For this exercise I calculated the refractive indices at 589 nm with excitons of 13 crystals of four elements with G0W0+BSE, running VASP 6.6.1, and collected the results in the table below. For the structures themselves I relied on a prior relaxation with PBEsol. Unlike the other columns, the mean atomic mass needs no calculation beyond the formula.

```
crystal     structure  mean atomic mass (u)  refractive index at 589 nm, with excitons
MgAlGaO4         Imma                    26                                       1.80
Li3Al2GaO6       C2/m                    20                                       1.80
Li3AlGa2O6       C2/m                    24                                       1.87
ZnAlGaO4         Imma                    32                                       1.88
Cs2AgBiCl6      Fm-3m                    80                                       2.11
Zr2HfTiO8        C222                    45                                       2.18
Ba2ZrSnO6      P4/mmm                    58                                       2.18
Cs2AgSbCl6      Fm-3m                    71                                       2.25
Ba2HfTiO6       Fm-3m                    60                                       2.28
Al2Ag2S3O          C2                    48                                       2.32
Ba2ZrTiO6       Fm-3m                    51                                       2.33
Cs2AgAsCl6      Fm-3m                    66                                       2.40
ZrSnPb2O6        Pmm2                    72                                       2.68
```

I see a tendency for refractive index at 589 nm with excitons and mean atomic mass to go up together, with some exceptions. Not every pair fits. The mean atomic mass of Ba2ZrTiO6 is lower than that of Cs2AgBiCl6 (51 u against 80 u), although the refractive index at 589 nm with excitons of Ba2ZrTiO6 is higher (2.33 against 2.11). Along Cs2AgAsCl6 2.40, Cs2AgSbCl6 2.25, Cs2AgBiCl6 2.11 only one element is replaced, each time by the next one down the same group, and the refractive index at 589 nm with excitons goes down every time.